### Density and elastic constant C33, calculated for crystals that contain arsenic

For 8 crystals that contain arsenic, density and elastic constant C33 were calculated with r2SCAN in GPAW, and the table gives the results.

```
crystal     structure  density (g/cm³)  C33 (GPa)
NbAs           I4_1md             7.93        236
Ga5InAs6         P3m1             5.31        147
AlGa5As6         P3m1             4.99        154
AlInSbAs         P3m1             4.88        120
Ga3InAsP3        P3m1             4.56        175
Be2SiGeAs4        I-4             4.47        143
Al4As3P         P-4m2             3.38        121
NaBeAs       P6_3/mmc             3.15         58
```

Broadly, density rises with elastic constant C33. An exception is Ga3InAsP3. Its elastic constant C33, 175 GPa, is higher than that of Ga5InAs6, 147 GPa, but its density, 4.56 g/cm³, is lower than the 5.31 g/cm³ of Ga5InAs6. The tendency likewise fails for Be2SiGeAs4 against AlInSbAs: a higher elastic constant C33 (143 GPa against 120 GPa) goes with a lower density (4.47 g/cm³ against 4.88 g/cm³). The highest density is that of NbAs, at 7.93 g/cm³, and the lowest is that of NaBeAs, at 3.15 g/cm³.